Here are 19 crystals of space group I4/mmm with their density and mean nearest-neighbour distance, calculated with LDA using VASP 6.6.1. As for the mean atomic mass, that is taken from the formula rather than calculated.

```
crystal  density (g/cm³)  mean nearest-neighbour distance (Å)  mean atomic mass (u)
Au                 19.55                               2.8043                 197.0
CuAu2              17.11                               2.6469                 152.5
NiAuSn             12.52                               2.6394                 124.8
Hg3TeS2             9.82                               2.6574                 132.2
HgPb2H6             9.80                               2.0897                  69.0
MgAg3               8.86                               2.8450                  87.0
AlAg2               8.65                               2.6892                  80.9
Pd2BC2              8.26                               1.7059                  49.5
Ti3WC4              7.99                               2.1308                  46.9
Ba2PbO4             7.45                               2.2608                  78.0
Zr2Zn               7.18                               2.8624                  82.6
MgPb2H6             7.17                               2.0798                  49.4
La2CuO4             7.05                               2.1763                  57.9
Ba2GeO4             6.89                               2.1292                  58.8
Ba2SnO4             6.77                               2.2173                  65.3
LaYB8C4             4.79                               1.7419                  25.9
VSi3                4.47                               2.5320                  33.8
LiTi2               3.39                               2.6811                  34.2
V2O5                2.89                               1.7642                  26.0
```

On the whole, the mean nearest-neighbour distance rises with the mean atomic mass in this table. HgPb2H6 and LiTi2 go the other way. The mean atomic mass is 69.0 u for HgPb2H6 and 34.2 u for LiTi2, so higher for HgPb2H6, but the mean nearest-neighbour distance of HgPb2H6 is smaller, 2.0897 Å against 2.6811 Å. The same goes for Ba2GeO4 compared with VSi3. Its mean atomic mass is higher, 58.8 u versus 33.8 u, but its mean nearest-neighbour distance, at 2.1292 Å, is smaller than the 2.5320 Å of VSi3. Zr2Zn has the largest mean nearest-neighbour distance in the table, at 2.8624 Å, and Pd2BC2 the smallest, at 1.7059 Å. In the series Ba2GeO4 2.1292 Å, Ba2SnO4 2.2173 Å, Ba2PbO4 2.2608 Å, only one element changes, moving down its group, and the mean nearest-neighbour distance goes up every time. Densities from LDA tend to be slightly too high, because the volumes it gives are usually slightly smaller than measured.